### Crystals of space group I4/mmm: calculated volume per atom and net spin moment per atom

Calculated values of volume per atom and net spin moment per atom are reported here for 12 crystals of space group I4/mmm. They were obtained with CP2K 2026.2 at the PBEsol level.

| crystal | volume per atom (Å³) | net moment per atom (μB) |
|---|---|---|
| SrMnBi2 | 29.86 | 0.000 |
| Co | 10.65 | 1.758 |
| BaCrSb2 | 29.97 | 0.000 |
| ScMn5Sn2C2 | 13.73 | 1.486 |
| Ba4TiTa2FeO12 | 13.36 | 0.210 |
| BaMnSb2 | 30.27 | 0.000 |
| SrCr2As2 | 19.89 | 0.000 |
| Mn3Al | 12.08 | 0.395 |
| Rb2MnF4 | 17.75 | 0.000 |
| Sr2CrO4 | 12.84 | 0.286 |
| CaCo2As2 | 16.09 | 0.268 |
| Sr2VO4 | 13.07 | 0.118 |

As a rule, though not in every case, the net spin moment per atom is smaller for crystals whose volume per atom is larger. The trend does not hold for ScMn5Sn2C2 and Sr2CrO4. The volume per atom is larger for ScMn5Sn2C2 (13.73 Å³) than for Sr2CrO4 (12.84 Å³), but the net spin moment per atom of ScMn5Sn2C2, 1.486 μB, is larger than the 0.286 μB of Sr2CrO4.